Refractive index at 589 nm and extinction coefficient at 193 nm of crystals that contain aluminium

In this section we compare 9 crystals that contain aluminium. With r2SCAN (shifted to the r2SCAN0 gap) in VASP 6.6.1, we calculate their refractive index at 589 nm and extinction coefficient at 193 nm, which the table lists. The mean atomic mass does not come from the calculations. It follows directly from the chemical formula.

| crystal | mean atomic mass (u) | refractive index at 589 nm | extinction coefficient at 193 nm |
|---|---|---|---|
| AlGa7C6 (Pm) | 41.94 | 2.9 | 2.54 |
| Al3Ga5C6 (Pm) | 35.83 | 2.8 | 2.38 |
| Al3GaC3 (Pm) | 26.67 | 2.6 | 1.80 |
| AlGaAu2Se4 (I-4) | 100.82 | 3.0 | 1.55 |
| AlGaAg2Se4 (I-4) | 78.54 | 2.5 | 1.39 |
| AlAgSe2 (I-42d) | 73.20 | 2.4 | 1.32 |
| Al4C3 (R-3m) | 20.57 | 2.5 | 1.31 |
| AlGaCu2Se4 (I-4) | 67.46 | 2.7 | 1.26 |
| Li2AlGaSe4 (I-4) | 53.31 | 2.2 | 1.09 |

Crystals with a higher refractive index at 589 nm tend to have a higher extinction coefficient at 193 nm as well. Compared with AlGaAg2Se4, AlGaCu2Se4 goes against the trend. It has a higher refractive index at 589 nm, 2.7 instead of 2.5, and still its extinction coefficient at 193 nm of 1.26 is lower than the 1.39 of AlGaAg2Se4.

At 3.0, the refractive index at 589 nm of AlGaAu2Se4 is the highest refractive index at 589 nm in the table. The lowest refractive index at 589 nm belongs to Li2AlGaSe4, with 2.2. Here only one element changes, each time to the one below it in the same group, and the refractive index at 589 nm goes up at some steps and down at others (AlGaCu2Se4 2.7, AlGaAg2Se4 2.5, AlGaAu2Se4 3.0).